### Table: effective electron mass and minimum direct gap of crystals that contain antimony

For 6 crystals that contain antimony, the effective electron mass and minimum direct gap were calculated with HISS in the unnamed code. The results are given below.

| crystal | structure | electron mass (mₑ) | minimum direct gap (eV) |
|---|---|---|---|
| LiYRhSb | F-43m | 0.31 | 1.330 |
| AlIn6Sb7 | R3 | 0.05 | 1.000 |
| LiLuRhSb | F-43m | 0.28 | 1.355 |
| GaIn6Sb7 | R3 | 0.04 | 0.764 |
| LiScRhSb | F-43m | 0.39 | 1.547 |
| In6BSb7 | R3 | 0.05 | 0.909 |

At 1.547 eV, the minimum direct gap of LiScRhSb is the largest in the set. The minimum direct gap of GaIn6Sb7, 0.764 eV, is the smallest. There is a positive tendency: where the minimum direct gap is larger, the effective electron mass is usually larger. One exception is LiLuRhSb compared with LiYRhSb. Its minimum direct gap of 1.355 eV exceeds the 1.330 eV of LiYRhSb, while its effective electron mass of 0.28 mₑ is smaller than the 0.31 mₑ of LiYRhSb. Averaged over the 3 crystals that contain indium, the minimum direct gap is 0.891 eV. For the rest of the table the mean is 1.411 eV.